### Table of density and mean nearest-neighbour distance for crystals with the bcc structure

The table below lists the density and mean nearest-neighbour distance of 8 crystals with the bcc structure. All values were calculated with MACE-MPA-0 in MACE 0.3.16.

| crystal | density (g/cm³) | mean nearest-neighbour distance (Å) |
|---|---|---|
| Sr | 2.687 | 4.13 |
| Pt | 20.153 | 2.75 |
| Ca | 1.592 | 3.79 |
| Zr | 6.496 | 3.12 |
| Hf | 13.091 | 3.09 |
| La | 5.976 | 3.69 |
| Ag | 9.810 | 2.87 |
| Hg | 11.207 | 3.38 |

Among these crystals the mean nearest-neighbour distance is largest for Sr and smallest for Pt, with values of 4.13 Å and 2.75 Å. As a rule, crystals with a higher density have a smaller mean nearest-neighbour distance, though the tendency is not strict. Sr and Ca show an exception. The density is higher for Sr (2.687 g/cm³, against 1.592 g/cm³ for Ca), yet the mean nearest-neighbour distance of Sr is larger: 4.13 Å against 3.79 Å.